Listed below are the outward shift of the neighbours, maximum shift of a host atom and defect formation energy of 11 point defects in crystals that contain indium, as obtained from calculations at the PET-OMat-S level with UPET.

| crystal | crystal structure | defect | mean outward shift of neighbours (Å) | max. shift of a host atom (Å) | defect formation energy (eV) |
|---|---|---|---|---|---|
| Al4GaInSb6 | P3m1 | In-on-Sb antisite (site 1 of 6), cell of 36 atoms | 0.01 | 0.02 | 1.917 |
| Al2GaIn3N6 | P3m1 | Ga-on-Al antisite (site 2 of 2), cell of 36 atoms | 0.06 | 0.07 | 1.649 |
| Al2Ga3InP3N3 | P31m | Ga-on-Al antisite, cell of 36 atoms | 0.07 | 0.07 | 1.313 |
| InAgSe2 | I-42d | In-on-Ag antisite, cell of 32 atoms | 0.06 | 0.10 | 0.296 |
| In3Sb2As | P3m1 | Sb-on-In antisite (next to 4 Sb), cell of 24 atoms | 0.10 | 0.11 | 1.087 |
| AlGaInP3 | P3m1 | Ga-on-In antisite (site 2 of 2), cell of 36 atoms | -0.14 | 0.16 | -0.545 |
| GaIn2P3 | Imm2 | Ga vacancy, cell of 29 atoms | -0.14 | 0.24 | 4.250 |
| AlInSbN | P3m1 | Sb-on-Al antisite, cell of 36 atoms | -0.01 | 0.28 | 1.869 |
| Al3InSb4 | Amm2 | In vacancy, cell of 31 atoms | -0.39 | 0.44 | 2.209 |
| InCuSe2 | P3m1 | Se vacancy (next to 1 Cu and 3 In), cell of 35 atoms | -0.23 | 0.48 | 1.644 |
| AlInTeC | R3m | C vacancy, cell of 27 atoms | -0.50 | 0.50 | -0.546 |

Of all entries, the C vacancy in AlInTeC has the largest maximum shift of a host atom and the In-on-Sb antisite in Al4GaInSb6 the smallest maximum shift of a host atom, at 0.50 Å and 0.02 Å respectively. For most pairs of crystals in the table, the one with the larger outward shift of the neighbours has the smaller maximum shift of a host atom. The Sb-on-In antisite in In3Sb2As and the In-on-Sb antisite in Al4GaInSb6 go against this tendency. The Sb-on-In antisite in In3Sb2As has the larger outward shift of the neighbours of the two (0.10 Å against 0.01 Å). Yet its maximum shift of a host atom is larger: 0.11 Å against 0.02 Å. The 5 crystals that contain gallium have a mean maximum shift of a host atom of 0.11 Å, compared with 0.32 Å for the remaining ones.

The defects are neutral, and their energies refer to atoms exchanged with the pure elements.